# The substitution energy and density of states near the Fermi level of tungsten-doped crystals

The table below holds the substitution energy and density of states near the Fermi level of 9 tungsten-doped crystals. All values were calculated with PBE in GPAW 26.7.0.

```
crystal    crystal structure                                                            defect  substitution energy (eV)  DOS within 0.4 eV of the Fermi level (states/eV per atom)
ZrFePdSi2              I-4m2                                         W-doped, cell of 25 atoms                       3.7                                                      0.624
NaAg2            cubic Laves                                         W-doped, cell of 24 atoms                       5.5                                                      0.500
Ta2NbGe6                C222                                         W-doped, cell of 36 atoms                       1.1                                                      0.350
Ta                       bcc                                         W-doped, cell of 32 atoms                      −0.2                                                      1.253
NaFeAs                P4/nmm                                         W-doped, cell of 24 atoms                       2.2                                                      0.729
TiTaAl6               P4/mmm  W-doped, +1% biaxial strain in the (001) plane, cell of 32 atoms                       0.9                                                      0.277
TiSi2                   Fddd                                         W-doped, cell of 36 atoms                       0.6                                                      0.327
TiGa5Co               P4/mmm                                         W-doped, cell of 28 atoms                       2.8                                                      0.511
Ti3V2Ge3            P6_3/mcm                                         W-doped, cell of 32 atoms                       0.8                                                      0.763
```

In the table, the highest density of states near the Fermi level belongs to W-doped Ta (1.253 states/eV per atom) and the lowest density of states near the Fermi level to W-doped TiTaAl6 (0.277 states/eV per atom). No clear relation between density of states near the Fermi level and substitution energy emerges from the table. The defects carry no charge, and their energies assume exchange of atoms with the pure elements.